Substitution energy, distance to the site's neighbours and density of states near the Fermi level computed for point defects in crystals that contain silicon

Below you will find 10 point defects in crystals that contain silicon, each with its substitution energy, distance to the site's neighbours and density of states near the Fermi level as calculated in the unnamed plane-wave code with PBE.

```
crystal      crystal structure                      defect  substitution energy (eV)  mean distance to neighbours (Å)  DOS within 0.4 eV of the Fermi level (states/eV per atom)
Pt3IrSi4                    Pm  Ni-doped, cell of 32 atoms                       0.5                           2.6059                                                      0.237
Co2Ni2Si7Ge               Fmm2  In-doped, cell of 24 atoms                       1.6                           2.5086                                                      0.269
NiSi2                 fluorite  Co-doped, cell of 24 atoms                      -0.6                           2.3215                                                      0.256
CoSi2                 fluorite  Cu-doped, cell of 24 atoms                       1.4                           2.4034                                                      0.286
SiGe2Pb                    R3m   P-doped, cell of 28 atoms                       0.5                           2.5595                                                      0.243
NiPtSi2                 Pmc2_1  Pd-doped, cell of 32 atoms                       0.1                           2.6212                                                      0.269
NiPdSi2                 Pmn2_1  Zn-doped, cell of 32 atoms                       0.1                           2.5860                                                      0.284
CoCuSi4                   R-3m  Pd-doped, cell of 24 atoms                      -1.1                           2.4724                                                      0.288
Zr2HfTiSi4                  Pm  Mo-doped, cell of 32 atoms                       1.5                           2.6603                                                      0.388
LuMnCoSi2                I-4m2   Y-doped, cell of 25 atoms                      -0.1                           3.0756                                                      0.766
```

In-doped Co2Ni2Si7Ge has the highest substitution energy in the table, at 1.6 eV. The lowest substitution energy belongs to Pd-doped CoCuSi4, at -1.1 eV. There is no clear pattern linking the distance to the site's neighbours to the substitution energy in these data. Each defect is neutral, and its energy is counted relative to the pure elements for any atoms added or removed.